### Crystals that contain titanium: calculated densities of states near the Fermi level

For 15 crystals that contain titanium, the densities of states near the Fermi level were calculated with r2SCAN using VASP, and the results are given below. A prior relaxation with PBE+D3(BJ) provided the crystal structures for these calculations. Values of mean atomic mass follow from each formula and are not outputs of the calculations.

```
crystal      structure  DOS within 0.2 eV of the Fermi level (states/eV per atom)  mean atomic mass (u)
Ti2TeS3           P3m1                                                       0.55                  53.3
TiTaTeS3          P3m1                                                       0.61                  75.4
TiBrO             Pmmn                                                       0.52                  47.9
TiSeS            P-3m1                                                       0.22                  53.0
TiSn2Se6          C2/m                                                       0.20                  84.3
TiSeS           P2_1/m                                                       0.18                  53.0
TiSe2        CdI2 type                                                       0.24                  68.6
TiSn2Se6           R-3                                                       0.30                  84.3
TiNbTeS3          P3m1                                                       0.62                  60.8
TiS2         CdI2 type                                                       0.11                  37.3
HfTiPtSe6         P3m1                                                       0.16                  99.5
TiReSe4          P-6m2                                                       0.47                  91.7
TiWTe2S2         P-6m2                                                       0.62                  91.8
TiMoSe2S2           Pm                                                       0.54                  61.0
Hf2TiTe3Se3         Cm                                                       0.21                 113.8
```

No clear tendency links the mean atomic mass of these crystals to their density of states near the Fermi level. Averaged over the 5 crystals that contain tellurium, the density of states near the Fermi level is 0.52 states/eV per atom, compared with 0.29 states/eV per atom for the rest. The density of states near the Fermi level of Ti2TeS3 is 0.55 states/eV per atom and that of TiSeS (P2_1/m) is 0.18 states/eV per atom, although their mean atomic mass is nearly the same: 53.3 u against 53.0 u. Calculations like these do not tell whether every listed crystal can be made. Some have never been made and exist only on paper.